For each of 6 crystals of space group R-3m that contain boron, the lattice parameter c, mean nearest-neighbour distance and density given in the table were obtained from rSCAN calculations carried out with VASP.

```
crystal	c (Å)	mean nearest-neighbour distance (Å)	density (g/cm³)
Ta2NbB6	9.99	2.0007	10.43
Ta2MoB6	10.03	1.9663	10.69
TaMo2B6	9.90	1.9478	9.08
MoB3	9.37	1.8698	5.83
ReB3	9.42	1.8311	10.00
CrB3	8.33	1.8239	4.45
```

- The data suggest a general tendency: where the mean nearest-neighbour distance is larger, the lattice parameter c is usually larger too.
- Ta2NbB6 and Ta2MoB6 go against this tendency. Ta2NbB6 has the larger mean nearest-neighbour distance of the two (2.0007 Å against 1.9663 Å). Yet its lattice parameter c is smaller: 9.99 Å against 10.03 Å.
- The largest mean nearest-neighbour distance in the table belongs to Ta2NbB6, with 2.0007 Å. At the other end of the range lies CrB3, with 1.8239 Å.